Ionisation energy, electron affinity and band gap of films that contain aluminium

For each of 16 films that contain aluminium, the table gives the ionisation energy, electron affinity and band gap as calculated with HSE06@PBE in GPAW. The crystal structures had been relaxed beforehand with PBE.

| crystal | crystal structure | film | ionisation energy (eV) | electron affinity (eV) | band gap (eV) |
|---|---|---|---|---|---|
| AlGaO3(11-20) | R-3 | 9.9 Å | 8.4 | 4.53 | 3.9 |
| TaAlO4(001) | P2/c | 9.9 Å | 8.0 | 3.19 | 4.8 |
| AlInO3(010) | Cc | 6.1 Å | 7.7 | 4.09 | 3.6 |
| NaAlO2(010) | Pna2_1 | 10.6 Å | 7.0 | 2.37 | 4.6 |
| Li2AlGaO4(010) | C2/m | 4.3 Å | 6.7 | 3.10 | 3.6 |
| AlP(110) | zinc blende | 7.8 Å | 6.2 | 4.07 | 2.2 |
| AlN(0001) | P6_3/mmc | 10.5 Å | 6.2 | 1.73 | 4.5 |
| Al2Ga2AsP3(010) | Cm | 7.8 Å | 6.0 | 3.62 | 2.4 |
| AlIn2N3(100) | – | 10 Å, In at the surface | 6.0 | 4.21 | 1.8 |
| Al2GaAsN2(100) | P2_1 | 15.5 Å | 6.0 | 3.51 | 2.5 |
| AlIn3P4(010) | Cm | 8.3 Å | 5.8 | 3.68 | 2.1 |
| AlBN2(11-20) | R3m | 4.3 Å | 5.7 | 3.31 | 2.4 |
| AlGaSbAs(11-20) | R3m | 4.2 Å | 5.5 | 3.47 | 2.1 |
| Al3SbAs2(11-20) | P3m1 | 6.3 Å | 5.5 | 4.75 | 0.7 |
| Al2CS(11-20) | R3m | 13.8 Å | 5.3 | 3.58 | 1.7 |
| AlSb(110) | zinc blende | 13.2 Å | 5.1 | 3.88 | 1.3 |

Where the band gap is larger, the ionisation energy is mostly higher too. Compare AlBN2(11-20) with AlIn2N3(100): the band gap is 2.4 eV against 1.8 eV, so larger for AlBN2(11-20), while the ionisation energy of AlBN2(11-20) is lower, 5.7 eV against 6.0 eV. Values of band gap range from 0.7 eV for Al3SbAs2(11-20) to 4.8 eV for TaAlO4(001).